**Calculated shear modulus, lattice parameter a and bulk modulus for crystals of space group P-43m**

Listed below are the shear modulus, lattice parameter a and bulk modulus of 11 crystals of space group P-43m. The values were calculated with LAMMPS at the Stillinger-Weber level.

```
crystal   shear modulus (GPa)  a (Å)  bulk modulus (GPa)
Hg4Te3Se                   15  6.366               44.38
ZnHg3Te4                   16  6.370               44.88
Hg4Te3S                    16  6.306               47.30
Hg4TeSe3                   17  6.178               49.03
Hg4TeS3                    21  6.004               60.50
Hg4SeS3                    23  5.913               63.72
Zn4SeS3                    32  5.501               79.75
Cd4Se3S                    33  5.997               55.28
Zn3CdS4                    36  5.524               85.43
Cd3HgS4                    37  5.841               62.85
Cd4SeS3                    39  5.889               59.09
```

A broad inverse correlation between bulk modulus and lattice parameter a is observed, with a higher bulk modulus mostly going together with a smaller lattice parameter a. An exception is provided by ZnHg3Te4 and Hg4Te3Se: ZnHg3Te4 has the higher bulk modulus (44.88 GPa against 44.38 GPa), yet its lattice parameter a is larger (6.370 Å against 6.366 Å).

With 85.43 GPa, the bulk modulus of Zn3CdS4 is the highest in the set. The lowest bulk modulus, 44.38 GPa, is calculated for Hg4Te3Se. In the series Zn4SeS3 79.75 GPa, Cd4SeS3 59.09 GPa, Hg4SeS3 63.72 GPa, where a single element is replaced by the next member down its group, the bulk modulus does not change monotonically. A mean bulk modulus of 49.22 GPa is found for the 5 crystals that contain tellurium, and of 67.69 GPa for the others.